The table below lists the maximum atomic spin moment and band gap on the k-point mesh of 16 crystals of space group Cmm2 that contain oxygen, calculated with r2SCAN in VASP 6.6.1. Before these calculations, all structures were relaxed with PBE+U. A gap below 0.1 eV counts as zero.

```
crystal      max. spin moment of an atom (μB)  gap on the k-point mesh (eV)
BaYFe3O7                                 3.94                           2.0
SrLaFe3O7                                3.92                           1.9
TiV4Pb5O15                               1.00                           1.1
SrYV3O7                                  1.78                           0.6
LaCr3CdO7                                2.86                           0.4
NaV2CrO6                                 3.04                           0.4
Nb2VCoO8                                 1.03                           0.3
ZrCr4Pb5O15                              2.80                           0.2
BaYCr3O7                                 2.91                           0.2
Ba3TiMn2O9                               2.90                           0.1
Ba2CaMn3O9                               2.90                           0.0
LiCr2SbO6                                2.11                           0.0
Fe2CoMo3O12                              4.09                           0.0
HfMn4Pb5O15                              3.05                           0.0
Ta2CoPb3O9                               2.65                           0.0
VFe2As3O12                               4.11                           0.0
```

With 4.11 μB, the maximum atomic spin moment of VFe2As3O12 is the largest in the table. That of TiV4Pb5O15, 1.00 μB, is the smallest. Knowing the maximum atomic spin moment of a crystal in this table gives no clear indication of its band gap on the k-point mesh.

These calculations leave open whether every crystal listed can be made, and several exist only on paper.